Collected here are 10 crystals of four elements together with their mean nearest-neighbour distance, formation energy and density of states at the Fermi level, as calculated in the unnamed plane-wave code with r2SCAN.

| crystal | structure | mean nearest-neighbour distance (Å) | formation energy (eV/atom) | DOS at the Fermi level (states/eV per atom) |
|---|---|---|---|---|
| Hf4In2BO | P-3m1 | 2.4907 | -0.898 | 0.464 |
| ZnAlCuSb2 | Pmmm | 2.6801 | 0.253 | 0.379 |
| ZnAlCuP2 | Pmmm | 2.4324 | 0.093 | 0.377 |
| InAgPdRe | F-43m | 2.8062 | 0.472 | 0.337 |
| MgHfTlAg | F-43m | 2.9828 | 0.045 | 0.334 |
| InCuAgPd | F-43m | 2.7505 | -0.183 | 0.313 |
| ZrNbPb2O6 | Pmm2 | 2.1112 | -2.416 | 0.254 |
| Sr2HfNbO6 | P4/mmm | 2.1963 | -3.320 | 0.250 |
| Ca2TiRuO6 | I4/m | 2.0417 | -2.734 | 0.247 |
| TiRuPb2O6 | I4/m | 2.1086 | -1.835 | 0.242 |

The formation energy and the density of states at the Fermi level largely go together: a higher formation energy usually comes with a higher density of states at the Fermi level. One exception is InAgPdRe, which has a higher formation energy than Hf4In2BO (0.472 eV/atom against -0.898 eV/atom) but a lower density of states at the Fermi level (0.337 states/eV per atom against 0.464 states/eV per atom).

A mean density of states at the Fermi level of 0.371 states/eV per atom belongs to the 3 crystals that contain indium, and one of 0.298 states/eV per atom to all the others. The highest density of states at the Fermi level belongs to Hf4In2BO (0.464 states/eV per atom) and the lowest to TiRuPb2O6 (0.242 states/eV per atom).